## Table of minimum direct gap and surface energy for films with (110) faces

For 8 films with (110) faces, the table gives the minimum direct gap and surface energy as calculated with PBE in the unnamed plane-wave code.

```
crystal,crystal structure,film,minimum direct gap (eV),surface energy (J/m²)
SnPb3Te3Se(110),P4/mmm,12.9 Å,0.6,0.1
CsAu(110),CsCl type,15.5 Å,1.4,0.1
Pb5Se3S2(110),C2/m,12.3 Å,0.9,0.3
SnS2(110),I-42d,15.2 Å,1.4,0.5
ZrGeTe4(110),Cmc2_1,11.6 Å,0.5,0.5
InHO2(110),Pmn2_1,13.6 Å,1.4,0.8
ZnO(110),zinc blende,4.9 Å,1.5,0.9
Y2Sc3N5(110),I4/mmm,9.4 Å,0.2,0.9
```

The values of surface energy and minimum direct gap in the table appear unrelated.